**Density of states near the Fermi level and work function of films with (100) faces from calculation**

For 18 films with (100) faces, the density of states near the Fermi level and work function given in the table were obtained from LDA calculations performed with GPAW. Prior to these calculations, all structures were relaxed with PBE.

```
crystal         crystal structure                    film  DOS within 0.2 eV of the Fermi level (states/eV per atom)  work function (eV)
TiGe2(100)                   Fddd                   7.6 Å                                                       0.79               4.429
HfW(100)                     Cmmm                   6.7 Å                                                       1.47               3.830
HfTiN(100)                 Pmn2_1                   7.9 Å                                                       0.85               3.475
Cu2As(100)                 P4/nmm                   9.6 Å                                                       0.32               5.081
NiGe(100)                    Pnma                  13.5 Å                                                       0.48               4.881
TiCoSi(100)                  Pnma                  12.2 Å                                                       0.96               5.013
GaNi2As(100)               Pmn2_1                   6.9 Å                                                       0.54               4.934
WMoSi2As2(100)                  –  8 Å, As at the surface                                                       0.74               5.029
GaAu(100)                    Pnma                  12.4 Å                                                       0.31               4.726
Al4CuIr(100)                 I422                  12.1 Å                                                       0.41               4.427
HfPtSi2(100)               Pmn2_1                   8.2 Å                                                       0.40               4.495
TiSi(100)                    Pnma                  16.3 Å                                                       0.53               3.194
AuPd(100)                  P4/nmm                   4.3 Å                                                       1.08               5.337
SnPb2Sb3(100)                   –  9 Å, Pb at the surface                                                       0.40               4.296
TiPtSi2(100)               Pmn2_1                   5.4 Å                                                       0.96               4.685
NiSi(100)                    Pnma                  10.3 Å                                                       0.41               5.041
ZrNiP2(100)                P4/nmm                   7.2 Å                                                       0.66               4.818
CaPd2Ge2(100)              I4/mmm                   6.5 Å                                                       0.54               4.255
```

No systematic connection between the density of states near the Fermi level and the work function is apparent in these data. The 3 crystals that contain hafnium have a mean density of states near the Fermi level of 0.91 states/eV per atom, while the remaining ones average 0.61 states/eV per atom. TiSi(100) and CaPd2Ge2(100) are almost equal in density of states near the Fermi level, at 0.53 states/eV per atom and 0.54 states/eV per atom, but their work functions of 3.194 eV and 4.255 eV are clearly distinct. The highest density of states near the Fermi level in the table is found for HfW(100), at 1.47 states/eV per atom, and the lowest for GaAu(100), at 0.31 states/eV per atom.